**Crystals of space group Aem2 that contain tellurium: lattice parameter b, volume per atom and lattice parameter c**

Below are lattice parameter b, volume per atom and lattice parameter c of 11 crystals of space group Aem2 that contain tellurium, all computed with PET-OMat-S in UPET 0.3.1.

| crystal | b (Å) | volume per atom (Å³) | c (Å) |
|---|---|---|---|
| In2HgTe4 | 9.13 | 37.5 | 12.6292 |
| MgZnCd2Te4 | 9.14 | 34.1 | 13.0149 |
| GaInAg2Te4 | 9.15 | 33.6 | 12.8571 |
| MgCdHg2Te3S | 9.09 | 33.3 | 12.8254 |
| CdAg2SiTe4 | 9.15 | 32.8 | 12.7823 |
| Ag2HgGeTe3Se | 9.03 | 31.8 | 12.5982 |
| ZnGa2Te4 | 8.61 | 31.8 | 11.9937 |
| GaAuTeS | 8.35 | 26.5 | 12.0141 |
| LiGaTeS | 8.40 | 25.5 | 11.3521 |
| Zn4TeSe2S | 8.18 | 24.1 | 11.5411 |
| GaCuTeS | 8.06 | 23.5 | 11.5196 |

As volume per atom rises, lattice parameter b mostly rises too. In2HgTe4 and CdAg2SiTe4 break the pattern. The volume per atom of In2HgTe4 is larger (37.5 Å³ against 32.8 Å³), but its lattice parameter b is smaller (9.13 Å against 9.15 Å). Mean volume per atom: 26.6 Å³ for the 5 crystals that contain sulfur, 33.6 Å³ for the rest.